The following 11 crystals of space group Pm were calculated with SevenNet-l3i5 in SevenNet. The table gives their formation energy and volume per atom. Unlike the other columns, the mean atomic mass follows from the formula alone.

```
crystal	formation energy (eV/atom)	mean atomic mass (u)	volume per atom (Å³)
GaInB2N4	-0.240	33	9.35
YSc4Al3N8	-1.508	29	10.91
Si5GeN8	-0.948	23	10.94
CoNi2PtSi4	-0.571	60	12.80
Sc2AlGaN4	-1.266	30	12.80
NiCu8Ag6Pt	0.073	88	14.47
Ti2NiPt3Si2	-0.735	99	15.27
Zr4Pt3RuSi4	-1.108	97	16.57
Fe2Te3S	-0.227	88	19.60
Ga2AsP	-0.383	61	22.14
Mg3Zn2CdTe6	-0.669	90	33.17
```

- At 33.17 Å³, the volume per atom of Mg3Zn2CdTe6 is the largest in the set. The volume per atom of GaInB2N4, 9.35 Å³, is the smallest.
- The volume per atom mostly increases along with the mean atomic mass, with some exceptions.
- Compare Ti2NiPt3Si2 and Ga2AsP: the mean atomic mass is 99 u for Ti2NiPt3Si2 and 61 u for Ga2AsP, so Ti2NiPt3Si2 has the higher mean atomic mass. Its volume per atom is nevertheless smaller, at 15.27 Å³ against 22.14 Å³.
- Splitting the table, the 4 crystals that contain nitrogen give a mean volume per atom of 11.00 Å³ and the others a mean of 19.15 Å³.